**Computed shear modulus and volume per atom of selected crystals that contain nitrogen**

We report calculated shear modulus and volume per atom for 13 crystals that contain nitrogen. Calculations used PET-OMAD-S in UPET.

```
crystal     structure  shear modulus (GPa)  volume per atom (Å³)
AlIn2Sb2N       I-4m2                23.32                 25.24
Al2In3As4N        R3m                29.31                 23.35
GaIn2N3          P3m1                59.20                 14.14
YScIn2N4           Cm                97.66                 12.66
Sc5AlN6           R32                76.06                 12.61
MgGeN2          I-42d                76.63                 11.78
GaIn2N3         P-3m1                91.12                 11.53
Sc4GaN5        I4/mmm               153.86                 10.85
Ta3WC2N2           Cm               205.20                 10.72
TaN         rock salt               152.56                 10.46
Ga2CuSiN4       P-6m2                67.91                 10.31
Hf2Ru5N7         C2/m                98.12                  9.95
B4AsN3          P-43m               206.20                  7.70
```

- The data show a general trend of shear modulus falling with increasing volume per atom.
- Compared with Ga2CuSiN4, YScIn2N4 has a larger volume per atom (12.66 Å³ against 10.31 Å³), while its shear modulus is higher (97.66 GPa against 67.91 GPa).
- Despite similar volume per atom (10.46 Å³ for TaN, 10.31 Å³ for Ga2CuSiN4), the shear modulus differs markedly: 152.56 GPa against 67.91 GPa.